Effective electron mass, effective hole mass and band gap of crystals that contain hafnium, calculated values

Using SIESTA 5.4.2 at the AM05 level, I obtained the effective electron mass, effective hole mass and band gap of 9 crystals that contain hafnium, as listed below. I took the crystal structures from earlier relaxations with PBEsol. The mean atomic mass is not a result of my calculations. It follows directly from the formula.

```
crystal     structure  electron mass (mₑ)  hole mass (mₑ)  mean atomic mass (u)  band gap (eV)
KYHf2O6         I-42m                1.28             1.2                 58.10            4.0
HfGeO4           Pmmn                0.27             1.7                 52.52            1.1
Hf3Si3N8           R3                0.98             1.5                 52.27            2.7
BaHfAl2O6        Imm2                1.44             1.3                 46.58            3.8
HfSiO4             P2                1.93             2.2                 45.10            4.8
HfSiGeSnO8         P2                0.38             3.5                 43.83            2.3
HfSi2SnO8          Pm                0.46             1.7                 40.11            2.1
CaHfAl2O6        Imm2                1.11             1.1                 36.85            4.1
HfSi2GeO8        Imm2                0.37             1.6                 36.27            2.5
```

Crystals with a larger effective electron mass mostly have a larger band gap as well. Not every pair follows this. For BaHfAl2O6 the effective electron mass is 1.44 mₑ and for CaHfAl2O6 it is 1.11 mₑ, so BaHfAl2O6 has the larger effective electron mass, yet the band gap of BaHfAl2O6, 3.8 eV, is smaller than that of CaHfAl2O6, 4.1 eV. Comparing HfSi2SnO8 with HfSi2GeO8 gives another exception: although HfSi2SnO8 has the larger effective electron mass, 0.46 mₑ against 0.37 mₑ, its band gap (2.1 eV) is smaller than that of HfSi2GeO8 (2.5 eV). The mean effective electron mass is 0.34 mₑ among the 3 crystals that contain germanium and 1.20 mₑ among the others.